## Calculated values: shear modulus and maximum zone-centre phonon frequency without LO shift of crystals of space group Cm

All values below are calculated results, not measurements: shear modulus and maximum zone-centre phonon frequency without LO shift of 14 crystals of space group Cm, obtained with SevenNet-0+D3(BJ) using SevenNet.

```
crystal	shear modulus (GPa)	max. phonon at Γ, no LO shift (cm⁻¹)
Sc2SiGeO7	56	1054.50
Y2SiGeO7	48	995.98
Ge4SN4O	47	835.20
MgZrTa2O8	32	940.87
AlGaS3	31	444.44
La2SiGeO7	30	939.34
Hf3Se2S4	25	323.34
W2MoSe3S3	23	395.66
AlIn6As6P	19	341.08
AlGaSe3	19	384.62
W4Te3Se5	16	275.45
Sc2Sb2Te3Se3	15	226.36
Ga4SeS3	13	323.73
Ga8Te3Se3S2	13	282.48
```

The substitution series Sc2SiGeO7 56 GPa, Y2SiGeO7 48 GPa, La2SiGeO7 30 GPa shows shear modulus falling with every step down the group. Sorting by shear modulus roughly sorts by maximum zone-centre phonon frequency without LO shift as well, with a higher shear modulus usually meaning a higher maximum zone-centre phonon frequency without LO shift.

Compare Hf3Se2S4 with AlGaSe3: shear modulus 25 GPa against 19 GPa, so Hf3Se2S4 has the higher shear modulus. Its maximum zone-centre phonon frequency without LO shift, 323.34 cm⁻¹, is still lower than the 384.62 cm⁻¹ of AlGaSe3. 4 of the crystals contain germanium. Their mean shear modulus is 45 GPa, compared with 21 GPa for the rest.